### Crystals that contain tellurium, computed minimum direct gaps

The table lists minimum direct gaps for 11 crystals that contain tellurium, calculated with PW91 in FLEUR MaX-R8.1. All structures were relaxed with PBEsol before these calculations. Unlike the other columns, mean atomic mass is fixed by the formula.

<table>
<tr><th>crystal</th><th>mean atomic mass (u)</th><th>minimum direct gap (eV)</th></tr>
<tr><td>BaLiTeF (P4/nmm)</td><td>72.7</td><td>2.67</td></tr>
<tr><td>CaTe (NiAs type)</td><td>83.8</td><td>1.85</td></tr>
<tr><td>Ba3TeO2 (I4/mmm)</td><td>95.3</td><td>1.50</td></tr>
<tr><td>MgZnTe2 (R3m)</td><td>86.2</td><td>1.36</td></tr>
<tr><td>ZnTe (zinc blende)</td><td>96.5</td><td>1.29</td></tr>
<tr><td>CdTe (wurtzite)</td><td>120.0</td><td>0.73</td></tr>
<tr><td>PbTe (rock salt)</td><td>167.4</td><td>0.71</td></tr>
<tr><td>Zn2TeSe (P3m1)</td><td>84.3</td><td>0.54</td></tr>
<tr><td>Pb2TeSe (R-3m)</td><td>155.2</td><td>0.49</td></tr>
<tr><td>Cd2TeSe (P-4m2)</td><td>107.8</td><td>0.48</td></tr>
<tr><td>Mg2Hg3Te5 (Imm2)</td><td>128.8</td><td>0.38</td></tr>
</table>

The table shows minimum direct gap falling as mean atomic mass rises. Crystals with a higher mean atomic mass mostly have a smaller minimum direct gap. An exception: ZnTe has a higher mean atomic mass than Zn2TeSe (96.5 u, 84.3 u), while its minimum direct gap of 1.29 eV is larger than the 0.54 eV of Zn2TeSe. The mean atomic mass of CaTe and Zn2TeSe is almost equal, 83.8 u and 84.3 u. Their minimum direct gap differs clearly: 1.85 eV against 0.54 eV.